**Table of lattice parameter b, lattice parameter c and volume per atom for crystals of space group Cmmm**

Each of the 6 crystals of space group Cmmm in the table was calculated with HSE12s in the unnamed plane-wave code, and the columns give the resulting lattice parameter b, lattice parameter c and volume per atom.

```
crystal   b (Å)  c (Å)  volume per atom (Å³)
TaWMo4    9.501   4.46                15.779
TiTaMo4   9.607   4.45                15.785
BaZn3O4  11.331   3.86                15.512
SrCu2O3  11.401   3.51                13.123
SrZn2O3  11.642   3.46                13.836
SrCd2O3  12.575   3.44                16.102
```

The lattice parameter c does not follow the volume per atom in any clear way here. The 3 crystals that contain strontium have a mean volume per atom of 14.354 Å³, the others a mean of 15.692 Å³. The volume per atom ranges from 13.123 Å³ for SrCu2O3 to 16.102 Å³ for SrCd2O3.